Comparison of volume per atom and band gap across crystals of space group R3m

For 13 crystals of space group R3m, we calculated the volume per atom and band gap with r2SCAN+D4 in the unnamed code, and the results are collected below. Unlike the other columns, the mean atomic mass comes straight from the formula rather than from the calculations.

| crystal | mean atomic mass (u) | volume per atom (Å³) | band gap (eV) |
|---|---|---|---|
| RbBrO3 | 42.7 | 17.6 | 4.3 |
| Ga8As4P3N | 60.3 | 20.0 | 0.0 |
| GaAlP2 | 39.7 | 20.2 | 1.9 |
| InBAs2 | 68.9 | 20.5 | 0.0 |
| AlGa3As2P2 | 56.0 | 21.3 | 1.6 |
| ZnSe | 72.2 | 22.5 | 2.0 |
| Zn2Cd2SeS3 | 66.3 | 22.9 | 1.6 |
| Al2Ga3BiAs4 | 77.2 | 24.2 | 0.0 |
| RbLiBrCl | 51.9 | 27.3 | 5.0 |
| In7As6P | 91.7 | 27.8 | 0.2 |
| BiSbSe3 | 113.5 | 28.3 | 0.4 |
| Mg2Zn3Te5 | 88.3 | 30.2 | 2.0 |
| In2TeSe | 109.1 | 32.9 | 0.6 |

Crystals with a larger volume per atom mostly show a higher mean atomic mass as well, with some exceptions. Comparing RbLiBrCl and InBAs2 shows an exception. The volume per atom is larger for RbLiBrCl (27.3 Å³) than for InBAs2 (20.5 Å³). The mean atomic mass, however, is lower for RbLiBrCl (51.9 u) than for InBAs2 (68.9 u). Of all the entries, In2TeSe comes out with the largest volume per atom (32.9 Å³) and RbBrO3 with the smallest volume per atom (17.6 Å³). RbLiBrCl and In7As6P have almost the same volume per atom (27.3 Å³ and 27.8 Å³), but their mean atomic mass differs clearly: 51.9 u against 91.7 u. Of the crystals in the table, 4 contain gallium. Their mean volume per atom is 21.4 Å³, while that of the others is 25.6 Å³.